**Computed Debye temperature, Poisson's ratio and mean nearest-neighbour distance for a set of crystals of three elements**

Calculated values of Debye temperature, Poisson's ratio and mean nearest-neighbour distance are given for 17 crystals of three elements. All calculations were carried out in VASP at the PBEsol level.

| crystal | structure | elastic Debye temperature (K) | Poisson's ratio | mean nearest-neighbour distance (Å) |
|---|---|---|---|---|
| Cu2CN2 | I4/mmm | 348.38 | 0.40 | 1.582 |
| LiClO3 | Pnma | 292.47 | 0.27 | 1.607 |
| ZnBeS2 | R3m | 469.05 | 0.28 | 2.152 |
| NbCu3S4 | I-42m | 239.64 | 0.42 | 2.270 |
| Si7GeSn2 | Imm2 | 410.92 | 0.25 | 2.421 |
| KCu4S3 | P4/mmm | 275.04 | 0.32 | 2.424 |
| In2Se2S | Cm | 173.21 | 0.28 | 2.536 |
| Al2RuOs | P4/mmm | 469.20 | 0.28 | 2.586 |
| NbCo2Ru | P4/mmm | 517.85 | 0.29 | 2.600 |
| Li8Te3S | Pm-3m | 314.46 | 0.21 | 2.614 |
| LiAuGe | P6_3/mmc | 209.91 | 0.36 | 2.662 |
| Mg2HgAs2 | P3m1 | 215.48 | 0.35 | 2.721 |
| Cd3Te2Se | I-4m2 | 166.02 | 0.36 | 2.734 |
| LuInPd2 | Heusler | 238.55 | 0.36 | 2.866 |
| YZnPb | half-Heusler | 163.53 | 0.37 | 2.877 |
| Sn2SbI | P-6m2 | 168.18 | 0.30 | 3.139 |
| SrYPb6 | Fm-3m | 141.26 | 0.34 | 3.442 |

The mean nearest-neighbour distances range from 1.582 Å for Cu2CN2 to 3.442 Å for SrYPb6. An inverse relation between Debye temperature and mean nearest-neighbour distance is observed: a higher Debye temperature mostly goes with a smaller mean nearest-neighbour distance. Compare NbCo2Ru and LiClO3: the Debye temperature is higher for NbCo2Ru (517.85 K against 292.47 K), whereas the mean nearest-neighbour distance of NbCo2Ru is larger (2.600 Å against 1.607 Å). This does not follow the tendency.